**A table of crystals of space group C2/m that contain bromine with their formation energy, volume per atom and band gap**

In this exercise we examine 12 crystals of space group C2/m that contain bromine. The table reports their formation energy, volume per atom and band gap, each calculated with rev-vdW-DF2 as implemented in VASP.

| crystal | formation energy (eV/atom) | volume per atom (Å³) | band gap (eV) |
|---|---|---|---|
| BiBr3 | −0.987 | 35.6 | 2.61 |
| CdSnBr4 | −1.041 | 31.5 | 2.16 |
| GaTlBr2Cl2 | −1.058 | 27.1 | 1.85 |
| GaInBr2Cl2 | −1.003 | 26.9 | 1.80 |
| CdSnI2Br2 | −0.928 | 35.4 | 1.66 |
| MnBr2 | −0.966 | 26.2 | 1.49 |
| GaAgBr2Cl2 | −0.882 | 24.6 | 1.08 |
| InCuBr4 | −0.822 | 27.0 | 0.29 |
| SiSeBr2 | −0.240 | 26.2 | 0.00 |
| FeNiBr4 | −0.611 | 23.9 | 0.00 |
| CoNiBr4 | −0.543 | 23.3 | 0.00 |
| FeNi2Br6 | −0.604 | 23.6 | 0.00 |

Of the crystals in the table, SiSeBr2 has the highest formation energy, at −0.240 eV/atom, and GaTlBr2Cl2 the lowest, at −1.058 eV/atom. The formation energy and the band gap tend to move in opposite directions: where the formation energy is higher, the band gap is mostly smaller. The tendency does not hold in every case. Compare BiBr3 and GaTlBr2Cl2: the former has the higher formation energy (−0.987 eV/atom against −1.058 eV/atom), but its band gap is larger (2.61 eV against 1.85 eV). For the 3 crystals that contain nickel, the mean formation energy amounts to −0.586 eV/atom, compared with −0.881 eV/atom for the remainder of the table.